Below are 19 crystals that contain oxygen with their maximum atomic spin moment, degree of spin polarisation near the Fermi level and density of states near the Fermi level. The values come from calculations with revPBE, run in GPAW 26.7.0. The structures were not relaxed with the method used here. They were relaxed with PBEsol first. The mean atomic mass needs no calculation. The formula alone fixes it.

```json
[
  {"crystal": "VPb2SbO6 (Pmm2)", "max. spin moment of an atom (μB)": 1.152, "degree of spin polarisation (%)": 81.16, "mean atomic mass (u)": 68.31, "DOS within 0.2 eV of the Fermi level (states/eV per atom)": 0.291},
  {"crystal": "NbFeSe2O2 (Cmmm)", "max. spin moment of an atom (μB)": 2.994, "degree of spin polarisation (%)": 26.09, "mean atomic mass (u)": 56.45, "DOS within 0.2 eV of the Fermi level (states/eV per atom)": 0.637},
  {"crystal": "BaFe2PbO6 (P4/mmm)", "max. spin moment of an atom (μB)": 2.896, "degree of spin polarisation (%)": 16.63, "mean atomic mass (u)": 55.22, "DOS within 0.2 eV of the Fermi level (states/eV per atom)": 0.228},
  {"crystal": "VSn2SbO6 (Pmm2)", "max. spin moment of an atom (μB)": 0.774, "degree of spin polarisation (%)": 55.71, "mean atomic mass (u)": 50.61, "DOS within 0.2 eV of the Fermi level (states/eV per atom)": 0.228},
  {"crystal": "HfVO4 (P4/mmm)", "max. spin moment of an atom (μB)": 1.064, "degree of spin polarisation (%)": 100.00, "mean atomic mass (u)": 48.90, "DOS within 0.2 eV of the Fermi level (states/eV per atom)": 0.326},
  {"crystal": "LaTiO3 (P3m1)", "max. spin moment of an atom (μB)": 0.763, "degree of spin polarisation (%)": 98.89, "mean atomic mass (u)": 46.95, "DOS within 0.2 eV of the Fermi level (states/eV per atom)": 0.450},
  {"crystal": "TiFe2BiO6 (R3)", "max. spin moment of an atom (μB)": 3.560, "degree of spin polarisation (%)": 19.98, "mean atomic mass (u)": 46.45, "DOS within 0.2 eV of the Fermi level (states/eV per atom)": 0.730},
  {"crystal": "La2MnAlO6 (C2/m)", "max. spin moment of an atom (μB)": 3.493, "degree of spin polarisation (%)": 100.00, "mean atomic mass (u)": 45.57, "DOS within 0.2 eV of the Fermi level (states/eV per atom)": 0.134},
  {"crystal": "MnFeSb2O6 (R3)", "max. spin moment of an atom (μB)": 3.589, "degree of spin polarisation (%)": 100.00, "mean atomic mass (u)": 45.03, "DOS within 0.2 eV of the Fermi level (states/eV per atom)": 0.326},
  {"crystal": "Sr2VSbO6 (P4/mmm)", "max. spin moment of an atom (μB)": 1.442, "degree of spin polarisation (%)": 78.82, "mean atomic mass (u)": 44.39, "DOS within 0.2 eV of the Fermi level (states/eV per atom)": 0.236},
  {"crystal": "NbRuO4 (Cmmm)", "max. spin moment of an atom (μB)": 0.293, "degree of spin polarisation (%)": 22.11, "mean atomic mass (u)": 43.00, "DOS within 0.2 eV of the Fermi level (states/eV per atom)": 0.660},
  {"crystal": "VInO3 (R3c)", "max. spin moment of an atom (μB)": 1.772, "degree of spin polarisation (%)": 97.80, "mean atomic mass (u)": 42.75, "DOS within 0.2 eV of the Fermi level (states/eV per atom)": 0.603},
  {"crystal": "Sr2FeCuO6 (Fm-3m)", "max. spin moment of an atom (μB)": 2.437, "degree of spin polarisation (%)": 37.58, "mean atomic mass (u)": 39.06, "DOS within 0.2 eV of the Fermi level (states/eV per atom)": 0.420},
  {"crystal": "MnZnO2 (P3m1)", "max. spin moment of an atom (μB)": 4.306, "degree of spin polarisation (%)": 78.48, "mean atomic mass (u)": 38.08, "DOS within 0.2 eV of the Fermi level (states/eV per atom)": 0.103},
  {"crystal": "SrCaMn2O5 (Pmmm)", "max. spin moment of an atom (μB)": 3.136, "degree of spin polarisation (%)": 40.91, "mean atomic mass (u)": 35.29, "DOS within 0.2 eV of the Fermi level (states/eV per atom)": 0.117},
  {"crystal": "NbVO4 (Cmmm)", "max. spin moment of an atom (μB)": 1.492, "degree of spin polarisation (%)": 82.94, "mean atomic mass (u)": 34.64, "DOS within 0.2 eV of the Fermi level (states/eV per atom)": 0.540},
  {"crystal": "YTiAl2O6 (P4/mmm)", "max. spin moment of an atom (μB)": 0.901, "degree of spin polarisation (%)": 99.98, "mean atomic mass (u)": 28.67, "DOS within 0.2 eV of the Fermi level (states/eV per atom)": 0.251},
  {"crystal": "MnCrO4 (Cmmm)", "max. spin moment of an atom (μB)": 2.442, "degree of spin polarisation (%)": 72.90, "mean atomic mass (u)": 28.49, "DOS within 0.2 eV of the Fermi level (states/eV per atom)": 0.313},
  {"crystal": "VO2 (P4_2/mnm)", "max. spin moment of an atom (μB)": 1.029, "degree of spin polarisation (%)": 96.22, "mean atomic mass (u)": 27.65, "DOS within 0.2 eV of the Fermi level (states/eV per atom)": 0.470}
]
```

Knowing the maximum atomic spin moment of a crystal here says little about its density of states near the Fermi level. The 5 crystals that contain manganese have a mean maximum atomic spin moment of 3.393 μB. The rest average 1.612 μB.